The table below lists the distance to the site's neighbours and change in volume per atom of 14 point defects in crystals that contain copper, and every value in it was calculated with PBEsol in VASP 6.6.1.

| crystal | crystal structure | defect | mean distance to neighbours (Å) | change in volume (%) |
|---|---|---|---|---|
| CaCuH3 | cubic perovskite | Co-doped, cell of 40 atoms | 1.662 | −1.093 |
| CuBC4N4 | P-43m | Se-doped, cell of 40 atoms | 1.689 | 3.819 |
| Mg3CuO4 | Pm-3m | Ga-doped, cell of 32 atoms | 1.999 | 1.075 |
| Cu3SbS4 | I-42m | Pd-doped, cell of 32 atoms | 2.332 | 0.863 |
| NiCu | CsCl type | 6.25% Ge | 2.387 | 0.373 |
| InCuSe2 | I-42d | Mn-doped, cell of 32 atoms | 2.461 | 1.349 |
| Co3Cu2 | P-3m1 | 5.56% Ru | 2.479 | 0.992 |
| CoCu2 | I4/mmm | 5.56% Fe | 2.498 | −0.054 |
| Al2Cu3Pt5 | C2/m | 20% Zn | 2.677 | −0.764 |
| ZnCu2GeTe4 | I-42m | Au-doped, cell of 32 atoms | 2.681 | 0.117 |
| Cu3Sn | P6_3/mmc | 16.7% Pb | 2.790 | 1.219 |
| CuAu2 | P-3m1 | In-doped, cell of 27 atoms | 2.830 | 0.886 |
| Al4CuRu | I422 | Si-doped, cell of 24 atoms | 2.935 | −0.931 |
| NaCu2 | cubic Laves | La-doped, cell of 24 atoms | 3.050 | 2.497 |

Sorting the table by change in volume per atom leaves the values of distance to the site's neighbours in no recognisable order, so the two appear unrelated in this set. Of all the crystals listed, La-doped NaCu2 has the largest distance to the site's neighbours (3.050 Å) and Co-doped CaCuH3 the smallest (1.662 Å).